Calculated minimum direct gap, minimum optical phonon frequency, electronic permittivity and mean nearest-neighbour distance for crystals of space group P3m1

For this report, 7 crystals of space group P3m1 were studied. Their minimum direct gap, minimum optical phonon frequency, electronic permittivity and mean nearest-neighbour distance, as calculated with PBEsol in VASP, are shown in the table.

| crystal | minimum direct gap (eV) | min. optical phonon at Γ (cm⁻¹) | electronic relative permittivity | mean nearest-neighbour distance (Å) |
|---|---|---|---|---|
| CaMgTe2 | 2.29 | 27.0 | 5.004 | 2.846 |
| ZnBeS2 | 3.15 | 107.4 | 5.693 | 2.156 |
| ZnBeSe2 | 2.19 | 71.3 | 6.604 | 2.284 |
| MgZn3Se4 | 1.39 | 39.3 | 6.635 | 2.454 |
| YGa2N3 | 1.44 | 61.5 | 7.251 | 1.991 |
| ZnBeTe2 | 1.83 | 49.2 | 8.068 | 2.487 |
| Al3GaAs2P2 | 1.30 | 55.2 | 9.701 | 2.397 |

- As a rough trend, the minimum direct gap is smaller for crystals whose electronic permittivity is higher.
- ZnBeTe2 and MgZn3Se4 go against this tendency. ZnBeTe2 has the higher electronic permittivity of the two (8.068 against 6.635), but its minimum direct gap (1.83 eV) is larger than that of MgZn3Se4 (1.39 eV).
- The series ZnBeS2 5.693, ZnBeSe2 6.604, ZnBeTe2 8.068 changes only one element, which moves down a group of the periodic table. The electronic permittivity increases at each step.